This table contains substitution energy, density of states near the Fermi level, distance to the site's neighbours and change in volume per atom of 8 point defects in crystals that contain nickel. The values come from PBEsol calculations run in the unnamed code.

| crystal | crystal structure | defect | substitution energy (eV) | DOS within 0.4 eV of the Fermi level (states/eV per atom) | mean distance to neighbours (Å) | change in volume (%) |
|---|---|---|---|---|---|---|
| Ni2SeS | P-6m2 | B-doped, cell of 36 atoms | 0.93 | 0.621 | 2.001 | −1.30 |
| NiPdSiGe | Pmc2_1 | Cu-doped, cell of 32 atoms | 1.10 | 0.295 | 2.450 | 0.67 |
| Ni8Ge | I4/mmm | Fe-doped, cell of 27 atoms | −0.16 | 1.323 | 2.461 | 0.39 |
| Ni3PdSi4 | Pm | Cu-doped, cell of 32 atoms | 1.23 | 0.288 | 2.537 | 0.62 |
| NiRuSi | Pm | Al-doped, cell of 24 atoms | −0.02 | 0.677 | 2.651 | 1.37 |
| Al3NiPt | Cm | Si-doped, −0.5% biaxial strain in the (11-20) plane, cell of 30 atoms | 0.35 | 0.230 | 2.736 | −0.21 |
| Ni2Pt2SiGe3 | Pm | Pb-doped, cell of 32 atoms | 4.27 | 0.386 | 2.813 | 3.62 |
| ScNi2 | cubic Laves | Ca-doped, cell of 24 atoms | 1.26 | 0.792 | 2.909 | 1.38 |

Pb-doped Ni2Pt2SiGe3 has the largest change in volume per atom, at 3.62 %. B-doped Ni2SeS has the smallest, at −1.30 %. The data show a tendency for change in volume per atom to increase with distance to the site's neighbours: entries with a larger distance to the site's neighbours mostly have a larger change in volume per atom. Compared with Cu-doped NiPdSiGe, Si-doped Al3NiPt has a larger distance to the site's neighbours (2.736 Å against 2.450 Å) but a smaller change in volume per atom (−0.21 % against 0.67 %), contrary to the tendency. Of the crystals listed, 4 contain silicon. Their mean change in volume per atom is 1.57 %, against 0.06 % for the others. The energies below are for neutral defects and assume that atoms are exchanged with the pure elements.